Computed maximum zone-centre phonon frequency without LO shift and Young's modulus in a set of crystals of space group Cmm2 that contain selenium

For 8 crystals of space group Cmm2 that contain selenium, the maximum zone-centre phonon frequency without LO shift and Young's modulus were calculated with PBEsol, using VASP. The results are given in the following table.

| crystal | max. phonon at Γ, no LO shift (cm⁻¹) | Young's modulus (GPa) |
|---|---|---|
| Zn2Cd3Hg3Se8 | 213.32 | 46.31 |
| TaAu3Te2Se2 | 242.77 | 45.48 |
| TaAg3Te2Se2 | 252.18 | 30.72 |
| Zn3PbSe2S2 | 324.79 | 38.32 |
| Zn3SnSe2S2 | 332.14 | 48.43 |
| Mg3HgSe2S2 | 334.02 | 43.36 |
| Li3TaTe2Se2 | 395.18 | 11.70 |
| BeCd3Se2S2 | 481.72 | 59.94 |

Within this set, the maximum zone-centre phonon frequency without LO shift gives no clear indication of the Young's modulus. The Young's modulus ranges from 11.70 GPa for Li3TaTe2Se2 to 59.94 GPa for BeCd3Se2S2.